Each row of the table is one of 9 point defects in crystals that contain bromine, and the columns give the outward shift of the neighbours, maximum shift of a host atom and defect formation energy. These values were obtained by calculation with MACE-MPA-0 in MACE.

<table>
<tr><th>crystal</th><th>crystal structure</th><th>defect</th><th>mean outward shift of neighbours (Å)</th><th>max. shift of a host atom (Å)</th><th>defect formation energy (eV)</th></tr>
<tr><td>CsPbBr3</td><td>I4/mcm</td><td>Cs vacancy, cell of 29 atoms</td><td>0.2</td><td>0.437</td><td>3.79</td></tr>
<tr><td>K3BrCl2</td><td>P-6m2</td><td>K vacancy (next to 3 Br and 3 Cl), cell of 23 atoms</td><td>0.2</td><td>0.429</td><td>3.96</td></tr>
<tr><td>Na3BrCl2</td><td>P-6m2</td><td>Na vacancy (next to 6 Cl), cell of 23 atoms</td><td>0.2</td><td>0.349</td><td>3.88</td></tr>
<tr><td>CaBr2</td><td>P4_2/mnm</td><td>Br vacancy, cell of 23 atoms</td><td>0.1</td><td>0.227</td><td>3.48</td></tr>
<tr><td>Cs3Sb2Br9</td><td>P-3m1</td><td>Cs vacancy (site 2 of 2), cell of 27 atoms</td><td>0.0</td><td>0.191</td><td>3.86</td></tr>
<tr><td>Rb2PtBr6</td><td>Fm-3m</td><td>Br vacancy, cell of 35 atoms</td><td>0.0</td><td>0.177</td><td>1.42</td></tr>
<tr><td>K2PtBr4</td><td>P4/mmm</td><td>Pt-on-Br antisite, +2.4% biaxial strain in the (001) plane, cell of 28 atoms</td><td>-0.1</td><td>0.103</td><td>4.40</td></tr>
<tr><td>Ag3IBr2</td><td>P-3m1</td><td>Ag vacancy (next to 6 Br), cell of 23 atoms</td><td>0.1</td><td>0.085</td><td>-0.02</td></tr>
<tr><td>Ti2BrN2Cl</td><td>–</td><td>Cl-on-Br antisite, sheet, cell of 24 atoms</td><td>0.0</td><td>0.035</td><td>-0.40</td></tr>
</table>

Sort the rows by maximum shift of a host atom and the outward shift of the neighbours mostly climbs along with it, so a larger maximum shift of a host atom usually means a larger outward shift of the neighbours. Not every pair follows this rule. The Cs vacancy in Cs3Sb2Br9 has a larger maximum shift of a host atom than the Ag vacancy in Ag3IBr2 (0.191 Å against 0.085 Å), yet its outward shift of the neighbours is smaller: 0.0 Å against 0.1 Å. Judging by maximum shift of a host atom alone, you might expect the trend to hold for the Pt-on-Br antisite in K2PtBr4 and the Cl-on-Br antisite in Ti2BrN2Cl, since the Pt-on-Br antisite in K2PtBr4 has the larger maximum shift of a host atom (0.103 Å against 0.035 Å). It does not hold here either: the outward shift of the neighbours of the Pt-on-Br antisite in K2PtBr4, -0.1 Å, is smaller than the 0.0 Å found for the Cl-on-Br antisite in Ti2BrN2Cl. For maximum shift of a host atom, the table runs from 0.035 Å for the Cl-on-Br antisite in Ti2BrN2Cl up to 0.437 Å for the Cs vacancy in CsPbBr3.